### Bulk modulus and effective electron mass for a set of crystals that contain nitrogen

This table holds the bulk modulus and effective electron mass that I calculated for 9 crystals that contain nitrogen. The calculations were done with PBE in SIESTA.

```
crystal       structure  bulk modulus (GPa)  electron mass (mₑ)
Li5GaTeN2        P4/mmm                  34               0.203
Sn3N4             I-43d                  70               0.229
ScInN2             P3m1                 125               0.201
YInN2              R-3m                 152               0.160
ZnSiN2             P3m1                 155               0.227
Sc2BiN3            Immm                 165               0.693
MgGeN2             R-3m                 177               0.377
Hf3N4             Fd-3m                 221               0.264
HfNF       half-Heusler                 243               1.155
```

- The largest value of bulk modulus in this set, 243 GPa, is that of HfNF. The smallest, 34 GPa, is that of Li5GaTeN2.
- The bulk modulus and the effective electron mass tend to rise together: a higher bulk modulus usually comes with a larger effective electron mass.
- This does not hold for YInN2 and Li5GaTeN2. Although YInN2 has the higher bulk modulus (152 GPa against 34 GPa), its effective electron mass of 0.160 mₑ is smaller than that of Li5GaTeN2, 0.203 mₑ.
- I record a further deviation for Hf3N4 relative to Sc2BiN3: the bulk modulus of Hf3N4 (221 GPa) is higher than that of Sc2BiN3 (165 GPa), whereas the effective electron mass of Hf3N4 (0.264 mₑ) is smaller than that of Sc2BiN3 (0.693 mₑ).